A table of product of resistivity and mean free path, elastic constant C11 and Young's modulus for crystals that contain tantalum

Below are the product of resistivity and mean free path, elastic constant C11 and Young's modulus of 16 crystals that contain tantalum. All values were calculated with PBEsol in VASP 6.6.1.

```
crystal   structure  resistivity × mean free path (×10⁻¹⁶ Ω m²)  C11 (GPa)  Young's modulus (GPa)
Ta2NbCN2      P-6m2                                        13.7      607.9                    537
HfTaC2         R-3m                                        10.1      585.5                    533
TaB2         P6/mmm                                         5.8      630.2                    522
TaWMoN3          R3                                         7.3      656.3                    515
TaMoN2        P-6m2                                         8.7      637.3                    505
Ta2NbN3         P-6                                        33.1      541.2                    472
Ta2VN3          P-6                                        30.9      524.3                    447
TaNbC2        P-3m1                                        10.9      517.5                    427
TaVN           P3m1                                        10.1      485.8                    354
TaMo         P4/nmm                                         7.1      415.1                    269
TaSiC2         P3m1                                        13.5      377.5                    259
TaNbW2       P4/mmm                                         6.6      367.8                    228
TaVW2        P4/mmm                                         6.1      367.3                    226
Ta2NbRu3     P4/mmm                                        10.7      383.7                    219
Ta3In        P4/mmm                                        17.1      256.0                    208
Ta3Nb2       I4/mmm                                         4.3      284.5                    158
```

Among these crystals, the product of resistivity and mean free path is largest for Ta2NbN3 (33.1 ×10⁻¹⁶ Ω m²) and smallest for Ta3Nb2 (4.3 ×10⁻¹⁶ Ω m²). No clear connection between the Young's modulus and the product of resistivity and mean free path can be seen in this table.